## Crystals with the cubic perovskite structure: density and lattice parameter a

The following table gives the calculated density and lattice parameter a for each of 10 crystals with the cubic perovskite structure. All values were obtained with r2SCAN+rVV10 in the unnamed code.

| crystal | density (g/cm³) | a (Å) |
|---|---|---|
| SrTaO3 | 8.1 | 4.021 |
| TiGeO3 | 4.9 | 3.845 |
| NaMgF3 | 3.0 | 3.873 |
| SnPbO3 | 9.3 | 4.063 |
| YAlO3 | 5.5 | 3.673 |
| CsCaCl3 | 3.0 | 5.366 |
| CaTiO3 | 4.0 | 3.844 |
| SrPbO3 | 7.6 | 4.216 |
| AlGaO3 | 5.1 | 3.615 |
| PbZrO3 | 8.1 | 4.148 |

The lattice parameter a ranges from 3.615 Å for AlGaO3 to 5.366 Å for CsCaCl3. In this table, the lattice parameter a and the density show no clear relation to each other.